**Lattice parameter a, Fermi velocity and maximum atomic spin moment in a set of crystals with the Heusler structure that contain tin**

For 9 crystals with the Heusler structure that contain tin, the lattice parameter a, Fermi velocity and maximum atomic spin moment were obtained from PBEsol calculations carried out with the unnamed plane-wave code, and the results are collected in the following table. The mean atomic mass is not a result of the calculations but follows directly from the chemical formula.

| crystal | mean atomic mass (u) | a (Å) | mean Fermi velocity (×10⁵ m/s) | max. spin moment of an atom (μB) |
|---|---|---|---|---|
| EuAu2Sn | 166 | 7.03 | 3.24 | 6.603 |
| Ni2ReSn | 106 | 6.02 | 2.21 | 0.691 |
| CoRu2Sn | 95 | 6.11 | 2.06 | 1.879 |
| MnRh2Sn | 95 | 6.20 | 4.12 | 3.724 |
| FeRu2Sn | 94 | 6.15 | 3.60 | 3.106 |
| MnNi2Sn | 73 | 5.96 | 4.40 | 3.411 |
| VCo2Sn | 72 | 5.94 | 1.51 | 1.040 |
| VMn2Sn | 70 | 5.94 | 2.31 | 0.739 |
| AlFe2Sn | 64 | 5.92 | 2.67 | 0.181 |

As a rule, those crystals whose lattice parameter a is larger also have a maximum atomic spin moment that is larger. Not every pair follows the trend. Ni2ReSn, whose lattice parameter a is larger than that of VCo2Sn (6.02 Å versus 5.94 Å), has a maximum atomic spin moment of 0.691 μB, which is smaller than the 1.040 μB found for VCo2Sn.